Crystals of space group P4/mmm: densities of states near the Fermi level

This table collects calculated densities of states near the Fermi level for 18 crystals of space group P4/mmm. The calculations were carried out in VASP 6.6.1 with PBEsol+SOC. Before these calculations, the structures were relaxed using a different method, PBEsol. The mean atomic mass was not calculated but simply worked out from each formula.

\begin{tabular}{lrr}
\hline
crystal & DOS within 0.2 eV of the Fermi level (states/eV per atom) & mean atomic mass (u) \\
\hline
Fe2Co5Ni2Si & 1.87 & 55 \\
PtRu & 1.36 & 148 \\
Co2NiIr & 1.28 & 92 \\
FeCo2Pt & 1.05 & 92 \\
FeCo2Ni & 0.94 & 58 \\
FeCo2Pd & 0.91 & 70 \\
Re5Mo3 & 0.90 & 152 \\
Ta5Mo3 & 0.82 & 149 \\
Ti2InS4I & 0.77 & 58 \\
Cr5Mo3 & 0.68 & 68 \\
NiAu2Sn & 0.64 & 143 \\
LaTi2S4I & 0.57 & 61 \\
Sc2InCo & 0.52 & 66 \\
LuTi2S4I & 0.48 & 66 \\
NiPd2Sn & 0.48 & 98 \\
NiPt2Sn & 0.43 & 142 \\
ZrGa5Co & 0.38 & 71 \\
Ag2Au3 & 0.28 & 161 \\
\hline
\end{tabular}

The density of states near the Fermi level is highest for Fe2Co5Ni2Si, at 1.87 states/eV per atom, and lowest for Ag2Au3, at 0.28 states/eV per atom. The density of states near the Fermi level and the mean atomic mass do not appear to be related in any obvious way here.